For 17 point defects in crystals that contain arsenic, the distance to the site's neighbours and change in volume per atom were calculated with PET-OMat-S, using UPET 0.3.1, and the results are collected in the following table.

| crystal | crystal structure | defect | mean distance to neighbours (Å) | change in volume (%) |
|---|---|---|---|---|
| Na2Mg2SbAs | Pmma | Se-doped, cell of 24 atoms | 3.167 | -0.760 |
| In3As2N | P3m1 | 12.5% S | 2.644 | -0.672 |
| GaInSbAs | R3m | Sn-doped, cell of 28 atoms | 2.746 | -0.405 |
| AlGa4As5 | R3m | Si-doped, cell of 40 atoms | 2.440 | -0.149 |
| FeNiAs4 | R-3m | Ge-doped, cell of 24 atoms | 2.518 | -0.128 |
| AlAs | rock salt | 12.5% Zn | 2.671 | -0.083 |
| Al4B4Sb5As3 | P3m1 | Ge-doped, cell of 48 atoms | 2.284 | -0.073 |
| TaSiAs | P4/nmm | Nb-doped, cell of 24 atoms | 2.709 | 0.095 |
| Al3InAs2P2 | Pm | Si-doped, +2.4% biaxial strain in the (001) plane, cell of 32 atoms | 2.496 | 0.353 |
| LuAsO4 | I4_1/amd | Ge-doped, cell of 48 atoms | 1.773 | 0.419 |
| MgRh6As4 | P-6m2 | Pt-doped, cell of 33 atoms | 2.579 | 0.505 |
| Al2In3Sb3As2 | R3m | Hg-doped, cell of 30 atoms | 2.803 | 0.883 |
| SrAuAs | Cmcm | Te-doped, +3% biaxial strain in the (10-10) plane, cell of 24 atoms | 2.862 | 1.277 |
| CsCo2As2 | I4/mmm | Cu-doped, cell of 25 atoms | 2.414 | 1.819 |
| Li2MnCoAs2 | P-4m2 | Cd-doped, cell of 24 atoms | 2.845 | 2.280 |
| InAs | zinc blende | 12.5% Pb | 2.789 | 2.390 |
| Al4Sb3As | I-42m | 12.5% Pb | 2.932 | 4.467 |

Sorting the crystals by distance to the site's neighbours gives no recognizable order in the change in volume per atom. The largest change in volume per atom is found for Al4Sb3As with 12.5% Pb and the smallest for Se-doped Na2Mg2SbAs.